## Crystals that contain oxygen: volume per atom and maximum atomic spin moment

The table lists the volume per atom and maximum atomic spin moment of 10 crystals that contain oxygen, calculated with AM05 in VASP. The mean atomic mass followed from the formula and was not part of the calculated results.

| crystal | volume per atom (Å³) | mean atomic mass (u) | max. spin moment of an atom (μB) |
|---|---|---|---|
| HfV3O8 (P-4m2) | 9.63 | 38.28 | 1.06 |
| MgCuO2 (P-6m2) | 10.85 | 29.96 | 0.21 |
| CaLa2MnO6 (R-3) | 12.86 | 46.88 | 2.69 |
| LaCrO3 (cubic perovskite) | 11.44 | 47.78 | 2.63 |
| La2MnCoO6 (R-3) | 11.32 | 48.77 | 2.84 |
| VO2 (fluorite) | 8.63 | 27.65 | 1.12 |
| SrTiFe2O6 (R32) | 10.49 | 34.32 | 2.59 |
| LaMnPO (P4/nmm) | 16.26 | 60.21 | 1.26 |
| NiO (R-3m) | 8.71 | 37.35 | 1.20 |
| TiVO4 (I-4m2) | 11.05 | 27.13 | 0.90 |

Of all entries, the maximum atomic spin moment of La2MnCoO6 was largest (2.84 μB), and that of MgCuO2 was smallest (0.21 μB). Crystals with a larger maximum atomic spin moment mostly had a higher mean atomic mass as well. CaLa2MnO6 and LaMnPO did not follow this tendency. CaLa2MnO6 had the larger maximum atomic spin moment of the two (2.69 μB against 1.26 μB), but its mean atomic mass of 46.88 u was lower than the 60.21 u of LaMnPO. LaCrO3 and SrTiFe2O6 had nearly the same maximum atomic spin moment (2.63 μB and 2.59 μB), but their mean atomic mass differed clearly (47.78 u against 34.32 u).